Net spin moment per atom and volume per atom for crystals of space group Cmm2 that contain oxygen

The following net spin moment per atom and volume per atom of 15 crystals of space group Cmm2 that contain oxygen come from calculations I ran in VASP 6.6.1 with PBE+U.

| crystal | net moment per atom (μB) | volume per atom (Å³) |
|---|---|---|
| BaYCr3O7 | 0.75 | 14.71 |
| Ba2CaMn3O9 | 0.61 | 12.61 |
| SrGdAl3O7 | 0.58 | 13.47 |
| NaV2CrO6 | 0.50 | 13.58 |
| HfMn4Pb5O15 | 0.49 | 12.68 |
| CaLaFe3O7 | 0.42 | 14.64 |
| SrLaFe3O7 | 0.42 | 15.22 |
| Ba3TiMn2O9 | 0.41 | 12.93 |
| LiCr2SbO6 | 0.40 | 12.59 |
| LiCr2BiO6 | 0.40 | 12.66 |
| ZrCr4Sn5O15 | 0.32 | 13.29 |
| Ta2CoPb3O9 | 0.20 | 13.80 |
| HfCr4Pb5O15 | 0.00 | 13.09 |
| TiV4Pb5O15 | 0.00 | 14.43 |
| Nb2VCoO8 | 0.00 | 11.50 |

For these crystals, net spin moment per atom and volume per atom appear unrelated. SrLaFe3O7 has the largest volume per atom in the table, at 15.22 Å³, and Nb2VCoO8 the smallest, at 11.50 Å³.